Films that contain tellurium, calculated minimum direct gap, electron affinity, ionisation energy and surface energy

The table lists minimum direct gap, electron affinity, ionisation energy and surface energy for 12 films that contain tellurium. All values were calculated at the PBE level with VASP 6.6.1.

```
crystal             crystal structure   film  minimum direct gap (eV)  electron affinity (eV)  ionisation energy (eV)  surface energy (J/m²)
Hg5Te3Se2(11-20)                  R3m  9.2 Å                    0.653                   4.469                    5.12                   0.08
HgTe(10-10)                    P3_221  6.9 Å                    0.708                   4.162                    4.80                   0.17
Ge2SnTe2Se(11-20)                P3m1  4.2 Å                    0.967                   3.933                    4.76                   0.17
Zn2Hg3Te4Se(010)                   Cm  6.7 Å                    0.995                   4.139                    5.13                   0.16
Zn2Cd2Te3Se(11-20)                R3m  8.9 Å                    1.417                   3.947                    5.36                   0.21
Cd4Te3Se(010)                      Cm  9.2 Å                    1.481                   4.017                    5.50                   0.17
Zn2CdTe3(11-20)                  P3m1  6.7 Å                    1.627                   3.653                    5.28                   0.22
Mg2CdHgTe4(010)                    Cm  7.0 Å                    1.632                   3.784                    5.42                   0.25
MgZnCdTe3(11-20)                 P3m1  9.1 Å                    1.767                   3.688                    5.46                   0.23
BeCdTeSe(11-20)                  P3m1  8.3 Å                    1.826                   3.801                    5.63                   0.21
Mg6Te2SeS3(10-10)                P31m  6.4 Å                    2.642                   3.219                    5.86                   0.36
Zn2TeSe(11-20)                   P3m1  4.2 Å                    2.648                   3.143                    5.79                   0.16
```

A higher ionisation energy mostly goes with a larger minimum direct gap here. Compare Hg5Te3Se2(11-20) (ionisation energy 5.12 eV, minimum direct gap 0.653 eV) with Ge2SnTe2Se(11-20) (ionisation energy 4.76 eV, minimum direct gap 0.967 eV). Here the crystal with the higher ionisation energy has the smaller minimum direct gap. The tendency also fails for Cd4Te3Se(010) and Mg2CdHgTe4(010). Cd4Te3Se(010) has a higher ionisation energy than Mg2CdHgTe4(010) (5.50 eV vs. 5.42 eV). Its minimum direct gap, however, is smaller than that of Mg2CdHgTe4(010) (1.481 eV vs. 1.632 eV). The largest minimum direct gap in the table belongs to Zn2TeSe(11-20), at 2.648 eV. The smallest belongs to Hg5Te3Se2(11-20), at 0.653 eV.